Below are r2SCAN values of maximum gap near the Fermi level and maximum atomic spin moment for 18 phosphorus vacancies, all calculated with VASP.

```
crystal,crystal structure,defect,max. gap near the Fermi level (eV),max. spin moment of an atom (μB)
InBSbP,R3m,"P vacancy, cell of 27 atoms",0.3,0.305
Ga2InP3,P6_3mc,"P vacancy (next to 1 Ga and 3 In), cell of 35 atoms",0.3,0.223
B6P,R-3m,"P vacancy, cell of 27 atoms",0.4,0.331
Ga2In2AsP3,Cmm2,"P vacancy (site 2 of 2), cell of 31 atoms",0.5,0.109
Al5B2P7,Imm2,"P vacancy (next to 2 B), cell of 27 atoms",0.5,0.161
CdP2,Pna2_1,"P vacancy (site 1 of 2), cell of 23 atoms",0.6,0.217
CaLiP,P-62m,"P vacancy (next to 3 Ca and 6 Li), cell of 26 atoms",0.6,0.036
GaAlP2,Cm,"P vacancy (site 3 of 6), cell of 35 atoms",0.7,0.170
Al4GaP5,Imm2,"P vacancy (next to 3 Al and 1 Ga), cell of 29 atoms",0.8,0.128
AlP,Pa-3,"P vacancy, cell of 31 atoms",0.8,0.058
Al4AsP3,Amm2,"P vacancy (site 2 of 2), cell of 31 atoms",0.9,0.079
Al3GaP4,Amm2,"P vacancy (next to 4 Al), cell of 31 atoms",1.0,0.080
Al2AsP,R3m,"P vacancy, cell of 27 atoms",1.2,0.063
Al3As2P,I-4m2,"P vacancy, cell of 29 atoms",1.2,0.047
Sr3P2O8,R-3m,"P vacancy, cell of 51 atoms",1.6,0.240
MgSiP2O8,Amm2,"P vacancy (site 2 of 2), cell of 23 atoms",3.1,0.715
Li6PBrO5,F-43m,"P vacancy, cell of 51 atoms",4.1,1.032
BPO4,I-4,"P vacancy, cell of 29 atoms",5.1,0.203
```

The table shows no clear relation between maximum atomic spin moment and maximum gap near the Fermi level. Averaged over the 4 crystals that contain oxygen, the maximum gap near the Fermi level is 3.5 eV, against 0.7 eV for the rest.